# Calculated elastic constant C44, shear modulus, transverse speed of sound and elastic constant C13 of crystals of space group R-3m that contain sulfur

The table lists the elastic constant C44, shear modulus, transverse speed of sound and elastic constant C13 of 11 crystals of space group R-3m that contain sulfur. All values were calculated with PET-OMat-S in UPET 0.3.1.

```
crystal     C44 (GPa)  shear modulus (GPa)  transverse speed of sound (km/s)  C13 (GPa)
VSn3S8             24                   23                              2.44       19.5
Pb5SeS4            40                   26                              1.85       38.0
LiTiS2             33                   40                              3.61       38.7
LiAlS2             29                   44                              4.18       20.9
Ti2Ni3S2           59                   51                              2.93      102.0
PtSn3Se2S6         26                   24                              2.18       22.2
PbSnS2             43                   27                              2.06       44.3
Hg2TeS             16                   13                              1.21       44.9
In2SN              41                   42                              2.54       56.5
CdPb3Se2S2         23                   17                              1.51       41.0
ZnPbS2             23                   10                              1.24       46.6
```

Of all the crystals, Ti2Ni3S2 has the highest shear modulus. It is 51 GPa. At the other end stands ZnPbS2, with 10 GPa. As a rule, the shear modulus is higher in the crystals whose transverse speed of sound is higher. The rule is not strict. The trend has exceptions. One is VSn3S8. Its transverse speed of sound is 2.44 km/s, above the 1.85 km/s of Pb5SeS4. But its shear modulus, 23 GPa, is lower than the 26 GPa of Pb5SeS4.